Data set on crystals of space group Imma, with mean nearest-neighbour distance and maximum atomic spin moment

Listed are 8 crystals of space group Imma with their mean nearest-neighbour distance and maximum atomic spin moment, as calculated in VASP 6.6.1 with PBE.

| crystal | mean nearest-neighbour distance (Å) | max. spin moment of an atom (μB) |
|---|---|---|
| GdFePt | 2.75 | 6.65 |
| NdSiGe | 2.66 | 3.10 |
| Fe3Co2Pt | 2.47 | 2.81 |
| LuFePt | 2.70 | 2.43 |
| VO2 | 1.80 | 1.05 |
| ZrNbMn | 2.71 | 0.51 |
| ScVW | 2.80 | 0.51 |
| NiIr | 2.60 | 0.26 |

In mean nearest-neighbour distance, the table spanned 1.80 Å (VO2) to 2.80 Å (ScVW). The data gave no sign of a clear link between maximum atomic spin moment and mean nearest-neighbour distance.